In VASP, we ran revTPSS calculations on 8 crystals that contain iridium. The table holds the resulting net spin moments per atom. The structures used here come from an earlier relaxation with PBE, not with the method of the present calculations. The column with the mean atomic mass was not calculated in the simulations but taken from the formula of each crystal.

```json
[
  {"crystal": "Ti2IrRuO8 (Cmm2)", "mean atomic mass (u)": 43.1, "net moment per atom (μB)": 0.1},
  {"crystal": "Sr2CoIrO6 (I4/m)", "mean atomic mass (u)": 52.2, "net moment per atom (μB)": 0.6},
  {"crystal": "Zr2VIr3Si3 (Amm2)", "mean atomic mass (u)": 99.4, "net moment per atom (μB)": 0.2},
  {"crystal": "NiCu3Ir2 (P-3m1)", "mean atomic mass (u)": 105.6, "net moment per atom (μB)": 0.2},
  {"crystal": "VIr3O8 (Cmmm)", "mean atomic mass (u)": 63.0, "net moment per atom (μB)": 0.1},
  {"crystal": "Fe2Ni5Ir (I4/mmm)", "mean atomic mass (u)": 74.7, "net moment per atom (μB)": 1.2},
  {"crystal": "Sr2PdIrO6 (I4/m)", "mean atomic mass (u)": 57.0, "net moment per atom (μB)": 0.3},
  {"crystal": "Sr2NiIrO6 (I4/m)", "mean atomic mass (u)": 52.2, "net moment per atom (μB)": 0.5}
]
```

In this table, the net spin moment per atom and the mean atomic mass show no clear relation.